This table covers 10 crystals of two elements. For each crystal it gives the elastic constant C13 and bulk modulus. The values come from calculations with PET-OMAD-S in UPET 0.3.1.

\begin{tabular}{lrr}
\hline
crystal & C13 (GPa) & bulk modulus (GPa) \\
\hline
OsO2 (rutile) & 217.86 & 289.1 \\
NbMo2 (CdI2 type) & 187.65 & 223.7 \\
NbP (I4\_1md) & 121.06 & 176.8 \\
AlRh (NiAs type) & 155.76 & 170.7 \\
Ge3N4 (P31c) & 101.39 & 170.5 \\
VAs (NiAs type) & 128.58 & 146.2 \\
BaSi2 (P6/mmm) & 30.58 & 49.8 \\
SiSn3 (P-4m2) & 37.18 & 47.2 \\
HgTe (wurtzite) & 25.30 & 37.7 \\
Rb3As (P6\_3/mmc) & 3.69 & 11.0 \\
\hline
\end{tabular}

The elastic constant C13 and the bulk modulus tend to rise together. There may be exceptions. The tendency does not hold for AlRh and NbP. The elastic constant C13 of AlRh is 155.76 GPa, that of NbP is 121.06 GPa. The bulk modulus of AlRh is 170.7 GPa, that of NbP is 176.8 GPa, so it is lower for AlRh. The highest bulk modulus in the table belongs to OsO2, at 289.1 GPa. The lowest belongs to Rb3As, at 11.0 GPa.